Below are the gap between filled and empty levels and maximum atomic spin moment of 9 chlorine-doped crystals. Every value was computed with PBE using GPAW 26.7.0.

```
crystal    crystal structure                                                             defect  gap between filled and empty levels (eV)  max. spin moment of an atom (μB)
Ti3VO8                    Pm                                         Cl-doped, cell of 24 atoms                                     0.095                             1.368
MgZnW2O8                  P2                                         Cl-doped, cell of 24 atoms                                     0.524                             0.612
BaTiH2Se2               Pmm2                                         Cl-doped, cell of 24 atoms                                     0.000                             0.257
PbTiO3                  P4mm                                         Cl-doped, cell of 30 atoms                                     0.000                             0.226
FeS2                    Pnnm  Cl-doped, +2% biaxial strain in the (001) plane, cell of 24 atoms                                     0.093                             0.200
ZrO2                  P2_1/c                                         Cl-doped, cell of 24 atoms                                     0.141                             0.197
KO                     P-62m                                         Cl-doped, cell of 36 atoms                                     0.000                             0.147
ZrHf2TiO8                 Pm                                         Cl-doped, cell of 24 atoms                                     0.494                             0.104
GeSe2                  I-42d                                         Cl-doped, cell of 24 atoms                                     0.151                             0.076
```

Of all the entries, Cl-doped Ti3VO8 comes out with the largest maximum atomic spin moment (1.368 μB) and Cl-doped GeSe2 with the smallest maximum atomic spin moment (0.076 μB). Across these crystals, the maximum atomic spin moment and the gap between filled and empty levels do not appear to be related in any obvious way.